Below are 8 crystals with the cubic perovskite structure. Their density, density of states near the Fermi level and lattice parameter a come from calculations with LDA in Quantum ESPRESSO. The column with the mean atomic mass needs no calculation. The formula is enough to find it.

```
crystal,density (g/cm³),DOS within 0.2 eV of the Fermi level (states/eV per atom),mean atomic mass (u),a (Å)
CaFeO3,4.834,0.24,28.78,3.670
LiPbH3,7.180,0.16,43.43,3.690
LaCuO3,7.670,0.22,50.09,3.785
BaFeO3,6.979,0.23,48.23,3.857
NbPbO3,8.978,0.38,69.62,4.008
TaPbO3,11.239,0.42,87.23,4.009
KNbS3,3.489,0.41,45.64,4.771
KNbSe3,4.888,0.48,73.78,5.004
```

Crystals with a larger lattice parameter a mostly have a higher density of states near the Fermi level as well. This is a trend, not a strict rule. LaCuO3 does not fit the trend when compared with CaFeO3. It has the larger lattice parameter a of the two (3.785 Å and 3.670 Å). However, its density of states near the Fermi level is lower (0.22 states/eV per atom and 0.24 states/eV per atom). The mean density of states near the Fermi level is 0.42 states/eV per atom for the 3 crystals that contain niobium. It is 0.25 states/eV per atom for the other crystals.